## Crystals of space group P-6m2: calculated mean nearest-neighbour distance and band gap

For 7 crystals of space group P-6m2, the mean nearest-neighbour distance and band gap were calculated with PBE+D2 using Quantum ESPRESSO 7.5, and the results are collected in the following table.

```json
[
  {"crystal": "KSr2AsI2", "mean nearest-neighbour distance (Å)": 3.3071, "band gap (eV)": 0.99},
  {"crystal": "KSr2AsBr2", "mean nearest-neighbour distance (Å)": 3.2018, "band gap (eV)": 0.62},
  {"crystal": "KSr2AsCl2", "mean nearest-neighbour distance (Å)": 3.1275, "band gap (eV)": 0.59},
  {"crystal": "Co2AgPd", "mean nearest-neighbour distance (Å)": 2.6086, "band gap (eV)": 0.00},
  {"crystal": "Ni2SbAs", "mean nearest-neighbour distance (Å)": 2.4700, "band gap (eV)": 0.00},
  {"crystal": "Ni2PI", "mean nearest-neighbour distance (Å)": 2.4333, "band gap (eV)": 0.00},
  {"crystal": "Co2PI", "mean nearest-neighbour distance (Å)": 2.3909, "band gap (eV)": 0.00}
]
```

Sorting the crystals by band gap reveals a general tendency for the mean nearest-neighbour distance to be larger where the band gap is larger.